## A comparison of change in volume per atom and distance to the site's neighbours in selenium-doped crystals

This section looks at 14 selenium-doped crystals. For each of them, the change in volume per atom and distance to the site's neighbours were calculated with PBE, using VASP.

| crystal | crystal structure | defect | change in volume (%) | mean distance to neighbours (Å) |
|---|---|---|---|---|
| Si3N4 | I-43d | Se-doped, cell of 28 atoms | 6.16 | 2.25 |
| CaH2CClO3 | C2/m | Se-doped, cell of 32 atoms | 1.45 | 2.26 |
| CuI | wurtzite | Se-doped, cell of 36 atoms | -1.47 | 2.35 |
| GaN | zinc blende | Se-doped, cell of 32 atoms | 5.80 | 2.39 |
| AlP | zinc blende | Se-doped, cell of 54 atoms | 0.17 | 2.54 |
| NbP | I4_1md | Se-doped, −2% biaxial strain in the (001) plane, cell of 36 atoms | 0.22 | 2.57 |
| Al2AsP | P3m1 | Se-doped, +1.2% biaxial strain in the (0001) plane, cell of 36 atoms | -0.19 | 2.57 |
| GaP | I-4m2 | Se-doped, +2.4% biaxial strain in the (001) plane, cell of 32 atoms | 0.71 | 2.58 |
| Al6Sb2As3P | Cm | Se-doped, cell of 36 atoms | 0.17 | 2.61 |
| AlGaBiSb | R3m | Se-doped, cell of 28 atoms | -0.31 | 2.68 |
| In4As3P | P-43m | Se-doped, cell of 32 atoms | 1.67 | 2.80 |
| In3Sb2As | Imm2 | Se-doped, cell of 30 atoms | 1.12 | 2.83 |
| Ca3Ag3BiP2 | P-6 | Se-doped, cell of 27 atoms | 2.25 | 3.08 |
| Sr2H3I | P-3m1 | Se-doped, cell of 24 atoms | -3.12 | 3.74 |

In this table, there is no clear relation between the change in volume per atom and the distance to the site's neighbours. Looking at the change in volume per atom, the two ends of the range are Se-doped Si3N4 with 6.16 % and Se-doped Sr2H3I with -3.12 %.